## Mean nearest-neighbour distance, density and effective hole mass for crystals that contain lithium: calculated values

The table below gives the mean nearest-neighbour distance, density and effective hole mass of 15 crystals that contain lithium, as calculated with PBEsol in Quantum ESPRESSO 7.5. The mean atomic mass in the table was not calculated but follows from the formula of each crystal.

```
crystal         structure  mean nearest-neighbour distance (Å)  mean atomic mass (u)  density (g/cm³)  hole mass (mₑ)
Li2CuI3             P-3m1                                 2.87                 76.35             5.22            0.88
LiCdP        half-Heusler                                 2.62                 50.11             4.52            0.14
NaLi3Te2            Pn-3m                                 2.90                 49.84             3.29            0.51
Li2CdSnS4          Pmn2_1                                 2.41                 46.66             3.48            0.74
Li2TaAsO6             R-3                                 1.87                 36.57             6.36            2.48
CaLiGaP2            I-4m2                                 2.57                 35.74             3.30            0.38
Li4TaNb3O12            R3                                 1.92                 33.97             5.38            2.18
Li3AgCl4            Pm-3m                                 2.62                 33.81             3.11            0.53
Li2TaPO6               R3                                 1.79                 32.18             6.03            2.27
LiGaO2             P4/mmm                                 1.91                 27.17             5.41            1.18
LiCoO2               R-3m                                 1.95                 24.47             5.14            3.80
Li2TiGeO5          P4/nmm                                 1.81                 23.82             3.69            1.52
SrLi4N2          I4_1/amd                                 2.05                 20.48             2.50            4.31
Li4ClF3             Pm-3m                                 2.19                 15.03             2.37            1.24
Li8GeO6            P6_3cm                                 1.88                 14.94             2.67            2.21
```

Where the effective hole mass is larger, the mean nearest-neighbour distance is mostly smaller. Against this tendency, SrLi4N2 has a larger effective hole mass than Li2TiGeO5 (4.31 mₑ against 1.52 mₑ) and still a larger mean nearest-neighbour distance (2.05 Å against 1.81 Å). The effective hole mass ranges from 0.14 mₑ for LiCdP to 4.31 mₑ for SrLi4N2.